Crystals that contain lead: mean nearest-neighbour distance, formation energy and effective electron mass

The data set contains 7 crystals that contain lead. For each, the mean nearest-neighbour distance, formation energy and effective electron mass were calculated with LDA, using SIESTA 5.4.2.

| crystal | structure | mean nearest-neighbour distance (Å) | formation energy (eV/atom) | electron mass (mₑ) |
|---|---|---|---|---|
| CdPbSeS | P3m1 | 2.61 | -0.4464 | 0.365 |
| Cd2SnPb2S5 | R3m | 2.78 | -0.6492 | 0.198 |
| MgPbSeS | P3m1 | 2.57 | -0.8207 | 0.410 |
| AlGaPbO4 | Cc | 1.85 | -2.3236 | 1.047 |
| Ba4SnPbO8 | Cmmm | 2.22 | -2.6040 | 0.432 |
| Al2PbO4 | Ama2 | 1.84 | -2.7588 | 1.035 |
| BaTiSnPbO6 | F-43m | 2.13 | -2.7637 | 0.440 |

The formation energy ranges from -2.7637 eV/atom for BaTiSnPbO6 to -0.4464 eV/atom for CdPbSeS. Crystals with a higher formation energy tend to have a larger mean nearest-neighbour distance as well, although the relation is not strict. CdPbSeS and Cd2SnPb2S5 run against the tendency: with a formation energy of -0.4464 eV/atom against -0.6492 eV/atom, CdPbSeS has the higher formation energy, whereas its mean nearest-neighbour distance, 2.61 Å against 2.78 Å, is smaller. The 3 crystals that contain sulfur have a mean formation energy of -0.6388 eV/atom, compared with -2.6125 eV/atom for the others.